**A table of Fermi velocities for crystals that contain germanium**

For 9 crystals that contain germanium, we calculated the Fermi velocities using r2SCAN as implemented in VASP, and the results are collected here. The crystal structures were relaxed beforehand with PBE. The mean atomic mass comes from the formula alone and needs no calculation.

| crystal | structure | mean Fermi velocity (×10⁵ m/s) | mean atomic mass (u) |
|---|---|---|---|
| NiGe | Pmmn | 6.205 | 65.66 |
| TiMoGe2 | P-6m2 | 3.922 | 72.27 |
| NiPdGe2 | Pmm2 | 6.555 | 77.59 |
| MoGe2 | I4/mmm | 4.036 | 80.40 |
| MgGeBiP | R3m | 7.759 | 84.22 |
| LaGaGe | P-6m2 | 4.378 | 93.75 |
| GeSn | Fmmm | 9.555 | 95.67 |
| NiPtGe | I-4m2 | 8.556 | 108.80 |
| PtGe | CsCl type | 8.395 | 133.86 |

Crystals with a higher mean atomic mass tend to have a higher Fermi velocity as well. For MoGe2 and NiGe the pattern is reversed: MoGe2 leads in mean atomic mass (80.40 u against 65.66 u), yet its Fermi velocity is lower (4.036 ×10⁵ m/s against 6.205 ×10⁵ m/s). The Fermi velocity is highest for GeSn (9.555 ×10⁵ m/s) and lowest for TiMoGe2 (3.922 ×10⁵ m/s).